The following table holds results for 8 crystals of space group P-6m2 that contain silicon, namely their volume per atom and density. These were computed with PBE in VASP. The mean atomic mass is taken from the formula of each crystal and does not come from the calculations.

| crystal | mean atomic mass (u) | volume per atom (Å³) | density (g/cm³) |
|---|---|---|---|
| SiB4N | 14 | 8.91 | 2.65 |
| SiC5 | 15 | 7.32 | 3.33 |
| LiSi2B3 | 16 | 12.38 | 2.13 |
| Mg3Si | 25 | 20.48 | 2.05 |
| TiSi2 | 35 | 14.94 | 3.85 |
| Si4Se | 38 | 21.06 | 3.02 |
| Ti3PdSi | 56 | 21.03 | 4.39 |
| SiSn5 | 104 | 25.75 | 6.68 |

- In this table, a higher mean atomic mass mostly goes along with a higher density.
- One exception is Mg3Si compared with SiB4N: its mean atomic mass is higher, 25 u against 14 u, but its density of 2.05 g/cm³ is lower than the 2.65 g/cm³ of SiB4N.
- Although the atoms of Mg3Si are heavier, it is the less dense of the two, because they take up more room: the volume per atom is 20.48 Å³ against 8.91 Å³ for SiB4N. Density is the mean atomic mass divided by the volume per atom, so this larger volume accounts for the result.
- Of the crystals in the table, SiSn5 has the highest density, at 6.68 g/cm³, and Mg3Si has the lowest, at 2.05 g/cm³.

Because volumes from PBE are usually slightly larger than measured, the resulting densities tend to be slightly too low.